Here we list density, volume per atom and minimum direct gap for 17 crystals of three elements. The calculations used TM and were run in VASP. Mean atomic mass comes from the chemical formula, not from the calculations.

| crystal | structure | mean atomic mass (u) | density (g/cm³) | volume per atom (Å³) | minimum direct gap (eV) |
|---|---|---|---|---|---|
| In3SbP2 | I-4m2 | 88.0 | 5.2 | 28.19 | 0.2 |
| B2PN | P-4m2 | 16.7 | 3.2 | 8.60 | 0.4 |
| B2SbP | P-4m2 | 43.6 | 5.0 | 14.34 | 0.6 |
| LuSiO | R-3m | 73.0 | 7.5 | 16.07 | 1.0 |
| TiSi2C3 | P3m1 | 23.3 | 3.5 | 11.16 | 1.2 |
| ScGa2N3 | Immm | 37.7 | 6.1 | 10.23 | 1.7 |
| ZrGeO3 | cubic perovskite | 42.4 | 5.1 | 13.89 | 1.8 |
| HfGeO3 | cubic perovskite | 59.8 | 7.4 | 13.46 | 1.8 |
| Al2AsP | R3m | 40.0 | 3.1 | 21.40 | 2.2 |
| CuScO2 | P6_3/mmc | 35.1 | 4.5 | 12.84 | 2.3 |
| GeSiO3 | cubic perovskite | 29.7 | 5.4 | 9.16 | 2.4 |
| HfTiO4 | I4_1md | 48.4 | 7.0 | 11.51 | 2.6 |
| Hf3TiO8 | Immm | 59.3 | 8.2 | 11.98 | 2.7 |
| Hf3SnO8 | Immm | 65.2 | 8.7 | 12.45 | 2.8 |
| AlAgO2 | R-3m | 41.7 | 6.3 | 11.00 | 2.9 |
| ZrSi3O8 | Cmmm | 25.3 | 4.6 | 9.09 | 2.9 |
| CaSnO3 | R-3 | 41.4 | 5.1 | 13.53 | 3.3 |

Hf3SnO8 has the highest density in the table, 8.7 g/cm³. Al2AsP has the lowest density, 3.1 g/cm³. As a rule of thumb, a higher density comes with a higher mean atomic mass in this table. Some crystals do not follow it. One exception is ScGa2N3. It has a higher density than B2SbP (6.1 g/cm³ against 5.0 g/cm³), but its mean atomic mass is lower (37.7 u against 43.6 u). B2SbP has heavier atoms than ScGa2N3, but a lower density. The atoms in B2SbP are spread over more space: 14.34 Å³ per atom, compared with 10.23 Å³. That accounts for the difference. This also happens for HfTiO4 and In3SbP2. HfTiO4 has a higher density than In3SbP2 (7.0 g/cm³ vs. 5.2 g/cm³). Its mean atomic mass is still lower than that of In3SbP2 (48.4 u vs. 88.0 u). Although its atoms weigh more, In3SbP2 is less dense than HfTiO4. Its volume per atom is larger, 28.19 Å³ against 11.51 Å³. Density depends only on mass and volume per atom, so this is the reason. 4 crystals in the table contain hafnium. Their mean density is 7.8 g/cm³, against 5.0 g/cm³ for the rest. Compare In3SbP2 (density 5.2 g/cm³, mean atomic mass 88.0 u) with CaSnO3 (density 5.1 g/cm³, mean atomic mass 41.4 u). The density is close, the mean atomic mass is clearly different.